The table lists the surface energy and work function of 13 films that contain iridium, calculated with PBEsol in VASP.

| crystal | crystal structure | film | surface energy (J/m²) | work function (eV) |
|---|---|---|---|---|
| Na4IrO4(001) | I4/m | 7.0 Å | 0.505 | 3.31 |
| IrSn4(001) | Ccce | 9.5 Å | 1.079 | 4.30 |
| NbIrSi(001) | Pnma | 7.3 Å | 3.060 | 4.53 |
| IrSn2(110) | fluorite | 11.2 Å | 1.082 | 4.61 |
| Co5Ir(010) | Cmmm | 21.0 Å | 3.030 | 4.74 |
| NiIrGe2(100) | Pmn2_1 | 7.2 Å | 1.854 | 4.75 |
| NiIr2Si6(100) | I4/mmm | 3.9 Å | 1.578 | 4.79 |
| AlIr2Si2(10-10) | P-3m1 | 3.6 Å | 2.222 | 4.97 |
| IrTe2(010) | C2/m | 6.0 Å | 1.097 | 4.97 |
| Cu5Ir(100) | C2/m | 6.3 Å | 1.775 | 5.13 |
| IrO2(001) | Pa-3 | 12.2 Å | 2.065 | 5.55 |
| IrWO5(010) | Amm2 | 7.8 Å | 0.763 | 5.76 |
| TiIrO4(010) | P2_1/c | 6.9 Å | 1.600 | 6.57 |

The work function spans from 3.31 eV for Na4IrO4(001) to 6.57 eV for TiIrO4(010). Knowing the surface energy of a crystal in this table says little about its work function. A nearly equal surface energy does not imply a similar work function: NiIr2Si6(100) and TiIrO4(010) show 1.578 J/m² and 1.600 J/m², but 4.79 eV and 6.57 eV.